## Maximum zone-centre phonon frequency without LO shift, band gap and lattice parameter a computed for crystals with the cubic perovskite structure that contain oxygen

We calculated the maximum zone-centre phonon frequency without LO shift, band gap and lattice parameter a of 7 crystals with the cubic perovskite structure that contain oxygen with vdW-DF-cx, using SIESTA 5.4.2. The results are listed below. Unlike the other columns, the mean atomic mass is fixed by the formula alone.

```
crystal,mean atomic mass (u),"max. phonon at Γ, no LO shift (cm⁻¹)",band gap (eV),a (Å)
SrHfO3,62.8,599,3.7,4.1101
TiGeO3,33.7,578,2.0,3.8582
SrTiO3,36.7,541,1.8,3.9085
BaTiO3,46.6,471,1.8,3.9852
PbTiO3,60.6,494,1.6,3.9389
SrNbO3,45.7,627,0.0,4.0296
LaAuO3,76.8,694,0.0,4.1357
```

The lattice parameter a ranges from 3.8582 Å for TiGeO3 to 4.1357 Å for LaAuO3. The mean atomic mass and the lattice parameter a tend to rise together: a higher mean atomic mass usually comes with a larger lattice parameter a. PbTiO3 and SrNbO3 go against this tendency. PbTiO3 has the higher mean atomic mass (60.6 u against 45.7 u), yet its lattice parameter a is smaller: 3.9389 Å against 4.0296 Å. For the 4 entries that contain titanium, the mean lattice parameter a comes to 3.9227 Å. The other entries average 4.0918 Å.